Substitution energy and maximum atomic spin moment of manganese-doped crystals: calculated values

In the table that follows, 13 manganese-doped crystals are listed together with their substitution energy and maximum atomic spin moment. These values were not measured but calculated, with PBE in the unnamed plane-wave code.

```
crystal	crystal structure	defect	substitution energy (eV)	max. spin moment of an atom (μB)
ZrRu	CsCl type	Mn-doped, cell of 32 atoms	1.4	3.904
Bi3SbTe6	–	Mn-doped, sheet, cell of 20 atoms	0.7	3.797
FeCoPd2	Pmmm	Mn-doped, cell of 32 atoms	-0.2	3.696
FePd	R-3m	Mn-doped, cell of 32 atoms	0.0	3.667
SiGe6C	P3m1	Mn-doped, cell of 32 atoms	1.6	3.093
AlNi	R-3m	Mn-doped, cell of 32 atoms	0.7	2.816
HfTiSi2	P2_1/m	Mn-doped, cell of 32 atoms	1.9	2.791
Cr4AlCuS8	F-43m	Mn-doped, cell of 28 atoms	0.6	2.646
Fe	bcc	Mn-doped, cell of 32 atoms	0.2	2.397
Ti3NbSi8	Cm	Mn-doped, cell of 24 atoms	1.9	1.926
GaNi	CsCl type	Mn-doped, cell of 32 atoms	0.7	1.810
NbCrP	Pnma	Mn-doped, cell of 24 atoms	-0.4	1.809
NbCrW2P2	P4mm	Mn-doped, cell of 24 atoms	0.9	1.168
```

The maximum atomic spin moment ranged from 1.168 μB for Mn-doped NbCrW2P2 to 3.904 μB for Mn-doped ZrRu. In this table, knowing the maximum atomic spin moment of a crystal said little about its substitution energy. The maximum atomic spin moment of Mn-doped GaNi, 1.810 μB, lay close to that of Mn-doped NbCrP, 1.809 μB. Their substitution energy, on the other hand, was clearly different: 0.7 eV against -0.4 eV. The mean maximum atomic spin moment was 1.634 μB for the 3 crystals that contain niobium and 3.062 μB for the others. Energies of the neutral defects were calculated for atoms exchanged with the pure elements.